Listed below are 6 crystals of space group R3m together with their elastic constant C44, lattice parameter a and formation energy. The values come from SG4 calculations performed in VASP.

| crystal | C44 (GPa) | a (Å) | formation energy (eV/atom) |
|---|---|---|---|
| InCdAsTe | 15.5 | 4.41 | -0.2028 |
| Ga2In5As7 | 24.1 | 4.22 | -0.1555 |
| GaHgSbSe | 20.0 | 4.32 | -0.1730 |
| GaHgSbTe | 18.8 | 4.43 | -0.0916 |
| Ga2In5N7 | 47.8 | 3.42 | -0.0370 |
| AlTlAsP | 26.7 | 4.13 | -0.0635 |

There is a general tendency for the lattice parameter a to decrease as the elastic constant C44 increases, with some departures from it. GaHgSbTe and InCdAsTe run counter to this tendency. GaHgSbTe has the higher elastic constant C44 of the two, 18.8 GPa against 15.5 GPa, but a larger lattice parameter a, 4.43 Å against 4.41 Å. Of all entries, Ga2In5N7 shows the highest elastic constant C44 (47.8 GPa). At the other end stands InCdAsTe, with 15.5 GPa.